**Comparing zirconium vacancies by outward shift of the neighbours and maximum shift of a host atom**

Here we look at 10 zirconium vacancies. For each one, the table gives the outward shift of the neighbours and maximum shift of a host atom as calculated with PET-OMat-S using UPET 0.3.1.

| crystal | crystal structure | defect | mean outward shift of neighbours (Å) | max. shift of a host atom (Å) |
|---|---|---|---|---|
| Zr2PtIr3Si4 | P-4m2 | Zr vacancy, cell of 29 atoms | 0.00 | 0.05 |
| ZrTaC2 | P4/mmm | Zr vacancy, cell of 31 atoms | 0.02 | 0.05 |
| ZrHfTiN3 | P3m1 | Zr vacancy, cell of 23 atoms | 0.06 | 0.10 |
| ZrNb2CN2 | I4/mmm | Zr vacancy, cell of 29 atoms | -0.02 | 0.10 |
| Zr5C2N3 | R-3m | Zr vacancy (site 3 of 3), cell of 39 atoms | 0.11 | 0.11 |
| ZrS2 | – | Zr vacancy, sheet, cell of 35 atoms | -0.08 | 0.11 |
| Zr4WC5 | R-3m | Zr vacancy (site 2 of 2), cell of 29 atoms | 0.12 | 0.13 |
| ZrSiO4 | I4_1/amd | Zr vacancy, cell of 35 atoms | 0.14 | 0.19 |
| ZrHf3O8 | P-4m2 | Zr vacancy, cell of 47 atoms | 0.18 | 0.20 |
| ZrO2 | rutile | Zr vacancy, cell of 23 atoms | 0.24 | 0.55 |

- A quick scan shows that the outward shift of the neighbours ranges from -0.08 Å for the Zr vacancy in ZrS2 up to 0.24 Å for the Zr vacancy in ZrO2.
- Next, compare maximum shift of a host atom and outward shift of the neighbours. In this table, a larger maximum shift of a host atom usually goes along with a larger outward shift of the neighbours.
- Looking closely, the Zr vacancy in ZrS2 and the Zr vacancy in ZrTaC2 do not fit the pattern. The maximum shift of a host atom is 0.11 Å for the Zr vacancy in ZrS2 and 0.05 Å for the Zr vacancy in ZrTaC2, while the outward shift of the neighbours is -0.08 Å for the Zr vacancy in ZrS2 and 0.02 Å for the Zr vacancy in ZrTaC2, so the outward shift of the neighbours of the Zr vacancy in ZrS2 is smaller.